## A table of elastic constant C13, Debye temperature, Poisson's ratio and formation energy for crystals of space group P3m1 that contain nitrogen

The table below collects the elastic constant C13, Debye temperature, Poisson's ratio and formation energy for 9 crystals of space group P3m1 that contain nitrogen, computed with PET-MAD-S 1.6 in UPET 0.3.1. So keep in mind that some of these crystals exist only on paper. Calculations of this kind cannot say whether all of them can be made.

```json
[
  {"crystal": "Ga2SbAsN2", "C13 (GPa)": 46.9, "elastic Debye temperature (K)": 267, "Poisson's ratio": 0.368, "formation energy (eV/atom)": 0.227},
  {"crystal": "Y3ScIn4B4N12", "C13 (GPa)": 53.6, "elastic Debye temperature (K)": 434, "Poisson's ratio": 0.260, "formation energy (eV/atom)": -0.564},
  {"crystal": "ZrHf3Nb2N6", "C13 (GPa)": 174.3, "elastic Debye temperature (K)": 475, "Poisson's ratio": 0.285, "formation energy (eV/atom)": -1.688},
  {"crystal": "ZrCuN2", "C13 (GPa)": 124.7, "elastic Debye temperature (K)": 485, "Poisson's ratio": 0.346, "formation energy (eV/atom)": -0.774},
  {"crystal": "Al2InPN2", "C13 (GPa)": 78.4, "elastic Debye temperature (K)": 513, "Poisson's ratio": 0.289, "formation energy (eV/atom)": -0.586},
  {"crystal": "ZrHfCN", "C13 (GPa)": 96.8, "elastic Debye temperature (K)": 538, "Poisson's ratio": 0.237, "formation energy (eV/atom)": -1.402},
  {"crystal": "ScGa5N6", "C13 (GPa)": 97.6, "elastic Debye temperature (K)": 561, "Poisson's ratio": 0.298, "formation energy (eV/atom)": -0.848},
  {"crystal": "Ta2Nb3VN6", "C13 (GPa)": 117.5, "elastic Debye temperature (K)": 693, "Poisson's ratio": 0.200, "formation energy (eV/atom)": -1.345},
  {"crystal": "ScAlGaN3", "C13 (GPa)": 86.6, "elastic Debye temperature (K)": 825, "Poisson's ratio": 0.239, "formation energy (eV/atom)": -1.264}
]
```

On the whole, formation energy and elastic constant C13 pull in opposite directions, in the sense that crystals whose formation energy is higher mostly have a lower elastic constant C13. Take ZrCuN2 and ZrHfCN, though. The formation energy of ZrCuN2 is higher, -0.774 eV/atom to -1.402 eV/atom, but its elastic constant C13, at 124.7 GPa, is higher than the 96.8 GPa of ZrHfCN. Here's one grouping: 3 crystals that contain zirconium, with a mean formation energy of -1.288 eV/atom, and the others, with a mean of -0.730 eV/atom. Of all the crystals here, Ga2SbAsN2 gives the highest formation energy, 0.227 eV/atom, and ZrHf3Nb2N6 the lowest formation energy, -1.688 eV/atom.